Data brief on crystals that contain fluorine: effective electron mass, effective hole mass and minimum direct gap

The table lists 10 crystals that contain fluorine with their effective electron mass, effective hole mass and minimum direct gap. I calculated all values with r2SCAN in VASP 6.6.1. Before these calculations, all structures were relaxed with PBEsol.

```
crystal    structure  electron mass (mₑ)  hole mass (mₑ)  minimum direct gap (eV)
BaCdSbF       P4/nmm                 0.2            0.35                      0.6
BaCdAsF       P4/nmm                 0.3            0.42                      1.3
BaCdPF        P4/nmm                 0.3            0.50                      1.4
Cs2AgBiF6      Fm-3m                 0.7            0.83                      3.9
Na2ScInF6      Fm-3m                 0.8            1.01                      2.7
Rb2KBiF6       Fm-3m                 2.6            2.03                      5.4
Rb2KInF6       Fm-3m                 0.6            2.23                      6.4
CdF2          rutile                 0.4            2.40                      3.5
CaPbF4          R-3m                 0.6            4.31                      5.4
NaO3F          P2_13                 4.6            5.95                      3.3
```

For minimum direct gap, the range runs from 0.6 eV for BaCdSbF up to 6.4 eV for Rb2KInF6. Where the effective hole mass is larger, the minimum direct gap is usually larger too. I note an exception in NaO3F and Rb2KBiF6. The effective hole mass is 5.95 mₑ for NaO3F and 2.03 mₑ for Rb2KBiF6, and the minimum direct gap is 3.3 eV and 5.4 eV, so the minimum direct gap of NaO3F is smaller. Averaged over the 3 crystals that contain barium, the minimum direct gap is 1.1 eV, against 4.4 eV for the rest. Down the group, the minimum direct gap drops step by step: BaCdPF 1.4 eV, BaCdAsF 1.3 eV, BaCdSbF 0.6 eV.